For 14 tantalum vacancies, the defect formation energy, outward shift of the neighbours and maximum shift of a host atom given here were computed with PET-OMat-S, using UPET.

| crystal | crystal structure | defect | defect formation energy (eV) | mean outward shift of neighbours (Å) | max. shift of a host atom (Å) |
|---|---|---|---|---|---|
| TiTa2NbCo8 | P3m1 | Ta vacancy (next to 12 Co, 3 Nb and 1 Ti), cell of 35 atoms | 2.4 | 0.0 | 0.33 |
| TaRuN | P4/nmm | Ta vacancy, cell of 23 atoms | 1.6 | 0.1 | 0.23 |
| Ti2TaNbSi4 | Pmmm | Ta vacancy, cell of 31 atoms | 1.5 | -0.1 | 0.22 |
| TaCoSb | half-Heusler | Ta vacancy, cell of 23 atoms | -3.4 | 0.1 | 0.15 |
| Ta3Al5 | P4/mmm | Ta vacancy (site 1 of 3), cell of 31 atoms | 1.6 | 0.0 | 0.14 |
| TaNb3C4 | P-6m2 | Ta vacancy, cell of 31 atoms | 4.2 | 0.1 | 0.12 |
| TaWN2 | Pmm2 | Ta vacancy, cell of 31 atoms | 0.7 | 0.1 | 0.11 |
| TiTa2C3 | I4/mmm | Ta vacancy, cell of 29 atoms | 4.9 | 0.0 | 0.09 |
| Ta3NbC4 | Cmmm | Ta vacancy (site 1 of 2), cell of 31 atoms | 3.7 | 0.0 | 0.08 |
| TaNb3C3 | R3m | Ta vacancy, +1.5% biaxial strain in the (0001) plane, cell of 27 atoms | 3.7 | 0.0 | 0.08 |
| HfTa4C5 | Immm | Ta vacancy (site 2 of 2), cell of 29 atoms | 4.3 | 0.1 | 0.08 |
| ZrTa3C4 | Pm-3m | Ta vacancy, cell of 31 atoms | 4.5 | 0.1 | 0.07 |
| TiTaC2 | P4/mmm | Ta vacancy, cell of 31 atoms | 5.8 | 0.0 | 0.05 |
| Ta2VOs | Heusler | Ta vacancy, cell of 31 atoms | 3.9 | 0.0 | 0.05 |

The 7 crystals that contain carbon have a mean maximum shift of a host atom of 0.08 Å, while the remaining ones average 0.18 Å. Crystals with a larger maximum shift of a host atom tend to have a lower defect formation energy, though the trend is not strict. Not every pair follows it, however. For the Ta vacancy in TiTa2NbCo8 the maximum shift of a host atom is 0.33 Å and for the Ta vacancy in TaWN2 it is 0.11 Å, so the Ta vacancy in TiTa2NbCo8 has the larger maximum shift of a host atom, but its defect formation energy of 2.4 eV is higher than the 0.7 eV found for the Ta vacancy in TaWN2.